Computed substitution energy, change in volume per atom and distance to the site's neighbours of tellurium-doped crystals

All values in this table were calculated with SevenNet-0, using SevenNet. It covers the substitution energy, change in volume per atom and distance to the site's neighbours of 8 tellurium-doped crystals.

| crystal | crystal structure | defect | substitution energy (eV) | change in volume (%) | mean distance to neighbours (Å) |
|---|---|---|---|---|---|
| PbS | rock salt | Te-doped, cell of 32 atoms | 0.535 | 1.907 | 3.136 |
| Li6BiSb | R-3m | Te-doped, −0.5% biaxial strain in the (0001) plane, cell of 32 atoms | -1.090 | -0.517 | 2.828 |
| Al5In3Sb8 | Pm | Te-doped, cell of 32 atoms | -0.272 | 0.451 | 2.813 |
| NbPbS2 | P6_3/mmc | Te-doped, cell of 32 atoms | 1.101 | 1.581 | 2.753 |
| Ga3SbAsP | P3m1 | Te-doped, cell of 24 atoms | -0.384 | 0.460 | 2.713 |
| Al4SbAs3 | Pmm2 | Te-doped, cell of 32 atoms | -0.258 | -0.067 | 2.711 |
| In2S3 | R-3c | Te-doped, cell of 40 atoms | 1.750 | 0.662 | 2.707 |
| Cs2ZnBr4 | Pnma | Te-doped, cell of 28 atoms | 2.315 | 2.015 | 2.573 |

A higher substitution energy mostly went together with a larger change in volume per atom. Against the tendency, Te-doped Al4SbAs3 shows a higher substitution energy than Te-doped Ga3SbAsP (-0.258 eV vs. -0.384 eV), while its change in volume per atom is smaller (-0.067 % vs. 0.460 %).

All defects were neutral, and their energies referred to atoms exchanged with the pure elements.